**Crystals that contain vanadium compared by minimum direct gaps**

The following values of the minimum direct gaps refer to 12 crystals that contain vanadium and were obtained from PBE calculations performed with Quantum ESPRESSO. Relaxation of the crystal structures had been carried out beforehand with PBEsol. The mean atomic mass in the table is not a result of the calculations but follows directly from the chemical formula.

| crystal | minimum direct gap (eV) | mean atomic mass (u) |
|---|---|---|
| Cs4LiV2AgO8 (Cm) | 3.21 | 54.8 |
| V2ZnO6 (C2) | 2.66 | 29.3 |
| V2CdO6 (C2/m) | 2.22 | 34.5 |
| TaNb2VO10 (Amm2) | 1.97 | 41.3 |
| VInO4 (I4_1/a) | 1.76 | 38.3 |
| TaVSb2O10 (Amm2) | 1.44 | 45.4 |
| TaVO5 (Pm) | 1.40 | 44.6 |
| VInCd2O6 (C2/m) | 1.31 | 48.7 |
| V2O5 (Pbam) | 1.26 | 26.0 |
| Ba2VBiO6 (I4/m) | 1.00 | 63.1 |
| V3Ga3N8 (Pm) | 0.94 | 33.9 |
| VBS4 (I-4) | 0.57 | 31.7 |

Comparing the minimum direct gap with the mean atomic mass across the table reveals no evident trend. With 3.21 eV, Cs4LiV2AgO8 shows the largest minimum direct gap of the set, while VBS4, with 0.57 eV, shows the smallest. Such calculations leave open whether all of these crystals are accessible in practice. Some of them exist only as theoretical structures.